Crystals that contain ruthenium: densities of states near the Fermi level

Listed below are 13 crystals that contain ruthenium with their densities of states near the Fermi level, as computed with WC in Quantum ESPRESSO. Structural relaxation preceded these calculations and was performed with PBE. Values of the mean atomic mass were not calculated but follow from the composition stated in the formula.

```
crystal	structure	mean atomic mass (u)	DOS within 0.2 eV of the Fermi level (states/eV per atom)
Ta3Ru5W2	P2/m	141.59	0.627
NiPtRu2	P4mm	113.98	1.247
YRu2ReSi2	Cmmm	88.90	0.822
ZnRu3N	Pm-3m	76.52	0.950
Co2PtRuSi4	R-3m	65.79	0.475
Al2NiAgRu	I4mm	64.32	0.502
Al3Co2CuRu2	P2/m	58.06	0.950
RuMoN2	Pnnm	56.26	0.773
Sr2RuS2O2	Imm2	53.20	0.449
SrRuSO2	P4/mmm	50.55	0.693
La2AlRuO6	P4/mmm	50.19	0.312
Co2NiRuSi4	R-3m	48.75	0.390
Ni3RuSi4	R3	48.69	0.349
```

A higher mean atomic mass tends to accompany a higher density of states near the Fermi level, though not in every case. Ta3Ru5W2 and Al3Co2CuRu2 are one exception. Ta3Ru5W2 has the higher mean atomic mass of the two, 141.59 u compared with 58.06 u, while its density of states near the Fermi level, 0.627 states/eV per atom, is lower than that of Al3Co2CuRu2, 0.950 states/eV per atom. The density of states near the Fermi level ranges from 0.312 states/eV per atom for La2AlRuO6 to 1.247 states/eV per atom for NiPtRu2. SrRuSO2 and La2AlRuO6 have nearly the same mean atomic mass (50.55 u and 50.19 u) but clearly different values of density of states near the Fermi level (0.693 states/eV per atom and 0.312 states/eV per atom).